The values in the table are the transverse speed of sound, maximum zone-centre phonon frequency without LO shift and elastic constant C11 of 18 crystals that contain gallium, each calculated with PET-MAD-S 1.6 in UPET 0.3.1.

```
crystal     structure  transverse speed of sound (km/s)  max. phonon at Γ, no LO shift (cm⁻¹)  C11 (GPa)
Al2GaAs3         P3m1                             3.077                                 377.7        128
AlGa2As2P       I-4m2                             3.116                                 386.2        135
AlGa4As5        I-4m2                             2.853                                 382.2        125
Ga2SbAsN2        P3m1                             2.057                                 547.0        123
Al5GaN6          P31m                             5.722                                 725.4        374
Ga2InB2As5      I-4m2                             3.109                                 588.7        153
Ga4Sb2AsP        P3m1                             2.620                                 352.3        107
Li5GaTeN2      P4/mmm                             2.849                                 826.5         57
Ga2BN3             R3                             4.927                                 948.7        422
GaInSbAs         P3m1                             2.270                                 238.1         93
Al3GaInSb5        R3m                             2.294                                 318.9         86
Al3Ga2As5         R3m                             3.041                                 387.1        128
GaCuSeS           P-4                             2.495                                 337.6         96
GaIn2Sb2N        P3m1                             1.911                                 509.0         82
Lu2ScGa9        P-3m1                             2.570                                 239.5        144
Ga2Mo        P6_3/mmc                             2.540                                 366.3        183
Al2GaSb3         P3m1                             2.402                                 322.9         92
Ga2SbAs         P-4m2                             2.544                                 245.7        109
```

The elastic constant C11 ranged from 57 GPa for Li5GaTeN2 to 422 GPa for Ga2BN3. Where the transverse speed of sound was higher, the elastic constant C11 was usually higher too. A counterexample came from Li5GaTeN2 and Ga2SbAsN2: with 2.849 km/s the transverse speed of sound of Li5GaTeN2 was higher than the 2.057 km/s of Ga2SbAsN2, but its elastic constant C11 of 57 GPa was lower than 123 GPa. The comparison of AlGa4As5 with Ga2Mo turned up a further case. The transverse speed of sound of AlGa4As5 was higher (2.853 km/s versus 2.540 km/s), and yet the elastic constant C11 of AlGa4As5 was lower (125 GPa versus 183 GPa). For the 5 crystals that contain nitrogen, the average elastic constant C11 was 212 GPa. The remaining crystals averaged 121 GPa.